### Densities of states near the Fermi level of crystals of space group Pm-3m

Calculated densities of states near the Fermi level are tabulated for 12 crystals of space group Pm-3m. Calculations were done with PBEsol in Elk. Relaxation of the structures was done earlier, with r2SCAN, a different method. The mean atomic mass is given by the chemical formula alone and was not calculated.

```
crystal	mean atomic mass (u)	DOS within 0.2 eV of the Fermi level (states/eV per atom)
Ta3AlC	116.4	1.3
Y3ScO	65.5	1.3
La3ZrO	104.8	1.1
La3SnO	110.3	1.0
Y3InO	79.5	0.6
La3InN	109.1	0.5
Ta3MoC4	85.9	0.4
Ti3TaC4	46.6	0.2
Zr3TaC4	62.8	0.2
Hf3TaC4	95.6	0.2
LaB6	29.1	0.1
YB6	22.0	0.1
```

The mean density of states near the Fermi level is 1.0 states/eV per atom for the 4 crystals that contain oxygen and 0.4 states/eV per atom for all others. A tendency is seen: as the density of states near the Fermi level rises, the mean atomic mass mostly rises with it. Compare Y3ScO (density of states near the Fermi level 1.3 states/eV per atom, mean atomic mass 65.5 u) with La3InN (density of states near the Fermi level 0.5 states/eV per atom, mean atomic mass 109.1 u). Y3ScO has the higher density of states near the Fermi level, yet the lower mean atomic mass.